Computed values: electron affinity, ionisation energy and band gap of films with (110) faces

GPAW was used with HSE06@PBE to calculate the electron affinity, ionisation energy and band gap of 9 films with (110) faces. The table gives the results. All structures had first been relaxed with PBE.

\begin{tabular}{lrrrrr}
\hline
crystal & crystal structure & film & electron affinity (eV) & ionisation energy (eV) & band gap (eV) \\
\hline
CaSeO3(110) & Pnma & 7.8 Å & 1.499 & 7.1 & 5.57 \\
AlN(110) & zinc blende & 6.2 Å & 2.975 & 6.7 & 3.71 \\
SiC(110) & zinc blende & 6.2 Å, H-capped & 2.328 & 5.8 & 3.45 \\
GeO2(110) & rutile & 9.5 Å & 6.240 & 9.0 & 2.81 \\
BaTe(110) & rock salt & 12.5 Å & 2.356 & 4.3 & 1.97 \\
AlAs(110) & zinc blende & 22.3 Å & 4.088 & 5.7 & 1.64 \\
InP(110) & zinc blende & 16.9 Å & 4.079 & 5.6 & 1.48 \\
BP(110) & – & 10 Å, P at the surface & 4.769 & 6.0 & 1.26 \\
NbN(110) & I4\_1md & 7.2 Å & 2.351 & 2.8 & 0.45 \\
\hline
\end{tabular}

In most pairs of crystals, the one with the larger band gap also has the higher ionisation energy. Check BaTe(110) and BP(110) for yourself. BaTe(110) has the larger band gap (1.97 eV, against 1.26 eV for BP(110)), yet its ionisation energy (4.3 eV) is lower than that of BP(110) (6.0 eV). The band gap is largest for CaSeO3(110) and smallest for NbN(110). The values are 5.57 eV and 0.45 eV.